## How crystals that contain zinc differ in volume per atom, elastic constant C13 and minimum optical phonon frequency

The table below lists the volume per atom, elastic constant C13 and minimum optical phonon frequency of 9 crystals that contain zinc, all calculated with PET-OMAD-S in UPET.

| crystal | structure | volume per atom (Å³) | C13 (GPa) | min. optical phonon at Γ (cm⁻¹) |
|---|---|---|---|---|
| ZnAg2SnS4 | I-42m | 22.3 | 57.2 | 50.5 |
| ZnCd2SeS2 | P3m1 | 23.9 | 42.1 | 32.2 |
| ZnCdSe2 | P3m1 | 25.2 | 38.3 | 41.1 |
| ZnPdF6 | R-3 | 12.3 | 34.9 | 131.7 |
| MgZn2Se3 | P3m1 | 23.6 | 34.8 | 44.4 |
| SrZn2AsP | P4mm | 23.4 | 34.7 | 73.5 |
| Mg2Zn2CdTe5 | I-4m2 | 31.3 | 33.7 | 33.2 |
| HgZnTe2 | P3m1 | 31.2 | 28.0 | 24.4 |
| ZnPbTeSe | P3m1 | 31.6 | 14.1 | 20.3 |

By and large, the larger the volume per atom, the lower the minimum optical phonon frequency. ZnCdSe2 and ZnCd2SeS2 go against this tendency. ZnCdSe2 has the larger volume per atom (25.2 Å³ against 23.9 Å³), yet its minimum optical phonon frequency is higher than that of ZnCd2SeS2: 41.1 cm⁻¹ compared with 32.2 cm⁻¹.

ZnPdF6 tops the list for minimum optical phonon frequency with 131.7 cm⁻¹, while ZnPbTeSe comes last with 20.3 cm⁻¹. For minimum optical phonon frequency, the 3 crystals that contain tellurium average 26.0 cm⁻¹, against 62.2 cm⁻¹ for the others.